Crystals that contain selenium compared by band gaps

Calculations with LDA in Elk give the band gaps shown here. The set holds 6 crystals that contain selenium. Structure relaxation was done separately, with PBE+D3(BJ). The mean atomic mass is not a calculated result. It follows from the formula.

| crystal | structure | band gap (eV) | mean atomic mass (u) |
|---|---|---|---|
| PdTeSe | P3m1 | 0.000 | 104 |
| VSn2Te3Se3 | P3m1 | 0.000 | 101 |
| ZrTeSe | P-6m2 | 0.000 | 99 |
| WMoSeS3 | P3m1 | 0.672 | 76 |
| ZnSe | P6_222 | 0.460 | 72 |
| Se2S | C2 | 0.813 | 63 |

Crystals with a larger band gap mostly have a lower mean atomic mass. The trend is not strict. Take WMoSeS3 and ZnSe. WMoSeS3 has the larger band gap, 0.672 eV against 0.460 eV. But its mean atomic mass is higher, 76 u against 72 u. Split the table in two. The 3 crystals that contain tellurium average 0.000 eV in band gap, the others 0.648 eV.